Minimum direct gaps of crystals of space group Amm2

The minimum direct gaps shown here for 18 crystals of space group Amm2 are calculated values. SIESTA was used, with LDA as the method. Prior to these calculations, the structures were relaxed with r2SCAN. The mean atomic mass is derived from the formula of each crystal rather than calculated.

```
crystal     mean atomic mass (u)  minimum direct gap (eV)
MgCd3O4                     53.2                    0.304
Al4SbP3                     40.3                    0.458
Si7Ge                       33.7                    0.550
SrCa3Zn2N4                  39.5                    0.775
Al4AsP3                     34.5                    1.349
ZrSi3C4                     27.9                    1.503
MgZnSn4O10                  45.3                    1.548
TiSi3C4                     22.5                    1.614
HfSi3C4                     38.8                    1.615
ZrTiSn2O6                   47.3                    1.905
Ba3ZrTi2O9                  49.5                    2.219
CuAgC4N6                    25.3                    2.515
Ba3HfTi2O9                  55.3                    2.831
KScTi2O6                    27.6                    3.005
Sr2HfTiO6                   49.8                    3.038
CaHf2PbO6                   70.0                    3.348
KScHf2O6                    53.7                    3.602
KScZr2O6                    36.2                    3.631
```

For KScZr2O6, a minimum direct gap of 3.631 eV is calculated, which is the largest in the table. The smallest minimum direct gap is that of MgCd3O4, 0.304 eV. No clear relation between minimum direct gap and mean atomic mass is seen in this table.

The minimum direct gap of KScTi2O6, 3.005 eV, is close to that of Sr2HfTiO6, 3.038 eV. The mean atomic mass, however, is 27.6 u for KScTi2O6 and 49.8 u for Sr2HfTiO6. The 3 crystals that contain potassium have a mean minimum direct gap of 3.413 eV, the others one of 1.705 eV. When one element is replaced by the next one down its group, the minimum direct gap does not change in one direction throughout: KScTi2O6 3.005 eV, KScZr2O6 3.631 eV, KScHf2O6 3.602 eV.